**Point defects in crystals that contain tungsten: distance to the site's neighbours and density of states near the Fermi level**

Here we collect the distance to the site's neighbours and density of states near the Fermi level of 6 point defects in crystals that contain tungsten. Every value was calculated with HSEsol, using the unnamed plane-wave code.

| crystal | crystal structure | defect | mean distance to neighbours (Å) | DOS within 0.4 eV of the Fermi level (states/eV per atom) |
|---|---|---|---|---|
| Al2WMo5 | P-4m2 | Mn-doped, cell of 32 atoms | 2.8139 | 0.38 |
| WSi2 | I4/mmm | Na-doped, cell of 48 atoms | 2.6460 | 0.10 |
| Ta15W | Pm-3m | Nb-doped, cell of 32 atoms | 2.8639 | 1.02 |
| WN | WC type | H-doped, cell of 36 atoms | 2.1628 | 0.37 |
| NbWSi2C4 | P3m1 | B-doped, cell of 32 atoms | 2.0851 | 0.24 |
| Rh2WO6 | P4_2/mnm | Cr-doped, cell of 36 atoms | 1.9187 | 0.03 |

A larger distance to the site's neighbours mostly goes with a higher density of states near the Fermi level here, although the trend is not strict. Not every crystal fits, though. Na-doped WSi2 has a larger distance to the site's neighbours than H-doped WN (2.6460 Å against 2.1628 Å), yet a lower density of states near the Fermi level (0.10 states/eV per atom against 0.37 states/eV per atom). The density of states near the Fermi level ranges from 0.03 states/eV per atom for Cr-doped Rh2WO6 up to 1.02 states/eV per atom for Nb-doped Ta15W.